Computed gap between filled and empty levels and maximum atomic spin moment of point defects in crystals that contain magnesium

For 9 point defects in crystals that contain magnesium we calculated the gap between filled and empty levels and maximum atomic spin moment with HSE06 in the unnamed code, and the results are gathered in the table below. The crystal structures used here had been relaxed beforehand with PBEsol.

| crystal | crystal structure | defect | gap between filled and empty levels (eV) | max. spin moment of an atom (μB) |
|---|---|---|---|---|
| KMgP | P4/nmm | K vacancy, cell of 23 atoms | 0.000 | 0.098 |
| MgZnO2 | R-3m | Zn vacancy, cell of 51 atoms | 0.000 | 0.152 |
| MgGeN2 | R-3m | far pair of C dopants, cell of 28 atoms | 0.000 | 0.305 |
| MgZn6CdO8 | Cm | N-doped, cell of 32 atoms | 0.000 | 0.496 |
| MgZnSn2O6 | R3 | Zn-on-Sn antisite (site 2 of 2), cell of 40 atoms | 0.614 | 0.258 |
| MgScGaSnN4 | Pm | Si-doped, cell of 32 atoms | 1.389 | 0.224 |
| MgMn4O6 | P-1 | Ru-doped, cell of 33 atoms | 1.447 | 3.960 |
| MgTiTa2O8 | P2 | Ru-doped, cell of 24 atoms | 2.430 | 1.577 |
| MgCoGeO4 | Imma | Mg-on-Co antisite, cell of 28 atoms | 3.312 | 2.498 |

On the whole, the maximum atomic spin moment follows the gap between filled and empty levels: where the gap between filled and empty levels is larger, the maximum atomic spin moment tends to be larger too. The tendency does not hold for Si-doped MgScGaSnN4 and N-doped MgZn6CdO8. Although the gap between filled and empty levels of Si-doped MgScGaSnN4 is larger (1.389 eV against 0.000 eV), its maximum atomic spin moment is smaller than that of N-doped MgZn6CdO8 (0.224 μB against 0.496 μB). Taken as a group, the 3 crystals that contain zinc have a mean gap between filled and empty levels of 0.205 eV, the others one of 1.430 eV.